Using CP2K 2026.2 with LDA, we computed ionisation energy, mean nearest-neighbour distance and band gap for 14 films with (10-10) faces. The values follow.

| crystal | crystal structure | film | ionisation energy (eV) | mean nearest-neighbour distance (Å) | band gap (eV) |
|---|---|---|---|---|---|
| Cs2ZrF6(10-10) | P-3m1 | 10.7 Å | 7.52 | 2.2023 | 6.8 |
| AlN(10-10) | wurtzite | 13.5 Å | 5.87 | 1.8303 | 2.9 |
| ZnSe(10-10) | wurtzite | 3.4 Å | 5.77 | 2.3501 | 2.4 |
| AlP(10-10) | wurtzite | 16.7 Å | 5.78 | 2.3211 | 1.7 |
| Cd3Se2S(10-10) | – | 11 Å, S at the surface | 6.00 | 2.5249 | 1.2 |
| MgTe(10-10) | NiAs type | 10.9 Å | 6.06 | 2.9289 | 1.1 |
| CdSe(10-10) | – | 11 Å, Se at the surface | 5.80 | 2.5769 | 1.1 |
| AlGaCu2O4(10-10) | P-3m1 | 10.1 Å | 5.32 | 1.8512 | 0.9 |
| ZnS(10-10) | P6_3mc | 10.9 Å | 5.07 | 2.2230 | 0.9 |
| Cd3TeSe2(10-10) | – | 11 Å, Te at the surface | 5.23 | 2.6263 | 0.7 |
| CdS(10-10) | NiAs type | 9.9 Å | 5.87 | 2.6592 | 0.6 |
| Pb4SeS3(10-10) | R-3m | 3.6 Å | 4.76 | 2.6224 | 0.6 |
| Na3Bi(10-10) | P6_3/mmc | 4.7 Å | 2.88 | 2.8533 | 0.2 |
| InN(10-10) | wurtzite | 12.2 Å | 5.47 | 2.0992 | 0.2 |

Crystals whose band gap is larger tend to have a higher ionisation energy as well. This does not hold for ZnSe(10-10) and MgTe(10-10). Although ZnSe(10-10) has the larger band gap (2.4 eV against 1.1 eV), its ionisation energy of 5.77 eV is lower than the 6.06 eV of MgTe(10-10). With 7.52 eV, Cs2ZrF6(10-10) tops the table in ionisation energy. At the bottom is Na3Bi(10-10), with 2.88 eV.